Calculated minimum direct gaps for crystals that contain oxygen

This file holds minimum direct gaps for 8 crystals that contain oxygen. The values come from AM05 calculations run in VASP. Before these calculations, all structures had been relaxed with r2SCAN. The mean atomic mass is not a calculated result. It follows from the formula.

| crystal | mean atomic mass (u) | minimum direct gap (eV) |
|---|---|---|
| InPO4 (I4_1/amd) | 35.0 | 3.22 |
| ScTaSn2O6 (P4/mmm) | 55.9 | 1.57 |
| Ba3In2Se3O3 (Imm2) | 84.2 | 0.52 |
| CdSnO3 (R-3) | 55.8 | 1.30 |
| WO3 (P4/ncc) | 58.0 | 1.05 |
| SrAg2O2 (I4_1/amd) | 67.1 | 1.44 |
| ScPO4 (I4_1/amd) | 23.3 | 4.87 |
| Mg2SiSnO6 (R3) | 29.1 | 3.81 |

In most cases, the mean atomic mass is lower where the minimum direct gap is larger. This is a tendency, not a rule. The trend does not hold for ScTaSn2O6 and CdSnO3. Minimum direct gap: 1.57 eV for ScTaSn2O6, 1.30 eV for CdSnO3. Mean atomic mass: 55.9 u for ScTaSn2O6, 55.8 u for CdSnO3. So ScTaSn2O6 has the larger minimum direct gap, but its mean atomic mass is higher.